The following table contains calculated values of density and volume per atom for 10 crystals that contain lanthanum. The calculations were carried out in Quantum ESPRESSO 7.5 with PBEsol. Unlike the other values, the mean atomic mass is not a calculated result. It is taken from the formula.

| crystal | density (g/cm³) | mean atomic mass (u) | volume per atom (Å³) |
|---|---|---|---|
| LaAuSb2 (P4/nmm) | 9.514 | 145 | 25.281 |
| SrLa (R-3m) | 4.582 | 113 | 41.052 |
| La2AlBiO6 (Fm-3m) | 7.471 | 61 | 13.553 |
| LaScTiBiO6 (Pm) | 6.356 | 54 | 14.022 |
| LaGeNO2 (I2_12_12_1) | 7.408 | 52 | 11.546 |
| LaY3O6 (R3) | 5.590 | 50 | 14.899 |
| BaLaCuBO5 (P4bm) | 6.232 | 48 | 12.748 |
| LaTiAlGeO6 (F-43m) | 5.784 | 38 | 10.977 |
| LaYAl2O6 (R32) | 5.986 | 38 | 10.480 |
| KLaTi2O6 (Fm-3m) | 5.253 | 37 | 11.689 |

It can be seen that mean atomic mass and volume per atom mostly rise together: the crystals with a higher mean atomic mass usually have a larger volume per atom. An exception to this tendency is formed by La2AlBiO6 and LaY3O6. The mean atomic mass of La2AlBiO6 is higher (61 u against 50 u), yet its volume per atom (13.553 Å³) is smaller than that of LaY3O6 (14.899 Å³). The largest volume per atom in the table is found for SrLa (41.052 Å³), and the smallest volume per atom for LaYAl2O6 (10.480 Å³).